Computed volume per atom and formation energy for crystals of three elements

Here are 8 crystals of three elements. Their volume per atom and formation energy were calculated with rVV10 in VASP 6.6.1.

```
crystal  structure  volume per atom (Å³)  formation energy (eV/atom)
ScB2N3         R32                11.633                       -0.93
B4SbN3        Amm2                15.367                       -0.05
Al2PN         P3m1                15.424                       -0.76
B2SbN        P-6m2                16.354                        1.59
LiAlS2       I-42d                19.928                       -1.44
NiSbS3        C2/m                20.245                       -0.22
ReTeSe       P-3m1                24.402                        0.14
CdSnS2        P4mm                25.653                       -0.39
```

Here the volume per atom and the formation energy look unrelated. CdSnS2 has the largest volume per atom (25.653 Å³), ScB2N3 the smallest (11.633 Å³). The 4 crystals that contain nitrogen have a mean volume per atom of 14.694 Å³, the others 22.557 Å³. With almost equal volume per atom (19.928 Å³ and 20.245 Å³), LiAlS2 and NiSbS3 still differ clearly in formation energy (-1.44 eV/atom and -0.22 eV/atom).